## Band gap, electronic permittivity and volume per atom for a set of crystals that contain oxygen

This section reports band gap, electronic permittivity and volume per atom of 6 crystals that contain oxygen, computed with r2SCAN in the unnamed plane-wave code.

```
crystal  structure  band gap (eV)  electronic relative permittivity  volume per atom (Å³)
SiO2        P6_522            6.4                              1.93                17.979
CsPH2O4       P2_1            6.0                              2.31                14.674
TiGeO4       F-43m            4.9                              2.52                22.540
Li2PNO2     Cmc2_1            6.5                              2.85                 9.506
Li8SO3       Pm-3m            4.0                              3.08                 9.743
CdSiO3         R-3            3.1                              3.80                10.340
```

Crystals with a higher electronic permittivity tend to have a smaller band gap, though not in every case. The tendency does not hold for Li2PNO2 compared with CsPH2O4. With a higher electronic permittivity (2.85, against 2.31 for CsPH2O4), Li2PNO2 has a larger band gap, 6.5 eV against 6.0 eV. Of the crystals listed, Li2PNO2 has the largest band gap, at 6.5 eV, and CdSiO3 the smallest, at 3.1 eV.